The table below covers 13 crystals of two elements. For each one it gives the mean nearest-neighbour distance, shear modulus and bulk modulus as I computed them with vdW-DF in SIESTA.

| crystal | structure | mean nearest-neighbour distance (Å) | shear modulus (GPa) | bulk modulus (GPa) |
|---|---|---|---|---|
| LiMg | P4/mmm | 2.998 | 16.6 | 23.30 |
| LiMg | CsCl type | 2.991 | 18.2 | 25.28 |
| LiAg | CsCl type | 2.787 | 19.3 | 46.48 |
| Mg2Si | antifluorite | 2.785 | 45.5 | 52.64 |
| ZnCu | CsCl type | 2.615 | 31.3 | 84.48 |
| ZnO | P4_2/mnm | 1.993 | 40.1 | 123.22 |
| ZnO | zinc blende | 2.029 | 49.1 | 139.31 |
| OsS2 | Pa-3 | 2.373 | 124.5 | 165.22 |
| ZnO | rock salt | 2.190 | 78.2 | 167.34 |
| Si3N4 | P6_3/m | 1.758 | 121.7 | 220.71 |
| Si3N4 | I-43d | 1.770 | 151.7 | 234.25 |
| TaCo3 | Cu3Au type | 2.600 | 120.9 | 235.57 |
| Co3Mo | Cu3Au type | 2.565 | 129.1 | 241.91 |

Of all the entries, LiMg (P4/mmm) comes out with the largest mean nearest-neighbour distance (2.998 Å), while the smallest mean nearest-neighbour distance belongs to Si3N4 (P6_3/m) (1.758 Å). I see a tendency for a larger mean nearest-neighbour distance to come with a lower shear modulus, with a few entries that don't follow it.

It doesn't hold for every pair. For TaCo3 I get a mean nearest-neighbour distance of 2.600 Å and a shear modulus of 120.9 GPa, for ZnO (P4_2/mnm) a mean nearest-neighbour distance of 1.993 Å and a shear modulus of 40.1 GPa, so TaCo3 has the larger mean nearest-neighbour distance but its shear modulus is higher. I find almost equal mean nearest-neighbour distance values for ZnCu and TaCo3, 2.615 Å and 2.600 Å, but a clear gap in the shear modulus, 31.3 GPa against 120.9 GPa.